## Films with (001) faces, calculated electron affinity, band gap and ionisation energy

The table below lists the electron affinity, band gap and ionisation energy of 11 films with (001) faces, calculated with PBE in CP2K. We did not relax the structures with the same method: that step was done with PBEsol.

| crystal | crystal structure | film | electron affinity (eV) | band gap (eV) | ionisation energy (eV) |
|---|---|---|---|---|---|
| GaInO3(001) | C2/m | 5.9 Å | 5.91 | 0.78 | 6.69 |
| GeO2(001) | Pbcn | 9.6 Å | 5.39 | 2.27 | 7.66 |
| TiO2(001) | C2/m | 6.3 Å | 4.38 | 2.53 | 6.91 |
| HfSe2(001) | P2_1/c | 9.7 Å | 4.24 | 1.00 | 5.24 |
| ZnWO4(001) | P2/c | 4.9 Å | 3.87 | 3.97 | 7.85 |
| Si(001) | diamond | 10.9 Å, H-capped | 3.78 | 1.25 | 5.02 |
| Ti2GeO6(001) | C2 | 11.9 Å | 3.65 | 3.37 | 7.01 |
| ZnP2(001) | P4_32_12 | 18.4 Å | 3.52 | 1.42 | 4.94 |
| ScTaO4(001) | P2/c | 10.2 Å | 3.33 | 3.37 | 6.70 |
| ScN(001) | rock salt | 4.5 Å | 2.83 | 0.47 | 3.30 |
| SnF2(001) | P4_12_12 | 8.2 Å | 2.06 | 3.74 | 5.80 |

As a rule, the band gap tends to be larger where the ionisation energy is higher. An example that does not fit is GeO2(001), whose ionisation energy (7.66 eV) is higher than that of SnF2(001) (5.80 eV), although its band gap (2.27 eV) is smaller than that of SnF2(001) (3.74 eV). GaInO3(001) and ScTaO4(001) have nearly the same ionisation energy (6.69 eV and 6.70 eV), but clearly different band gap: 0.78 eV against 3.37 eV.